## Change in volume per atom and maximum gap near the Fermi level of point defects in crystals that contain oxygen, calculated values

We report the change in volume per atom and maximum gap near the Fermi level of 9 point defects in crystals that contain oxygen. Each value was calculated with PBEsol, as implemented in GPAW.

```
crystal    crystal structure                                                             defect  change in volume (%)  max. gap near the Fermi level (eV)
NaScO2                  R-3m                                         Hf-doped, cell of 28 atoms                  0.64                                4.04
KLaO2                   R-3m                                                           14.3% Zr                 -3.89                                3.69
ZrO2                P4_2/nmc                                         Nb-doped, cell of 24 atoms                 -0.82                                3.46
ZnCdW2O8                  P2                                                            12.5% F                  2.44                                2.81
SiGeN2O                   Cm                                                            8.33% S                  3.75                                2.76
ZrTiPb2O6               I4mm                                                            16.7% N                  1.53                                1.66
TeSO6                    R-3                                          V-doped, cell of 32 atoms                 -0.65                                1.53
In2O3                   R-3c                                                             25% Si                 -6.61                                0.83
K2NiO2                I4/mmm  Ba-doped, −1% biaxial strain in the (001) plane, cell of 25 atoms                  0.02                                0.56
```

Ordering the crystals by change in volume per atom does not produce a recognizable trend in the maximum gap near the Fermi level. SiGeN2O with 8.33% S has the largest change in volume per atom in the table, and In2O3 with 25% Si has the smallest change in volume per atom.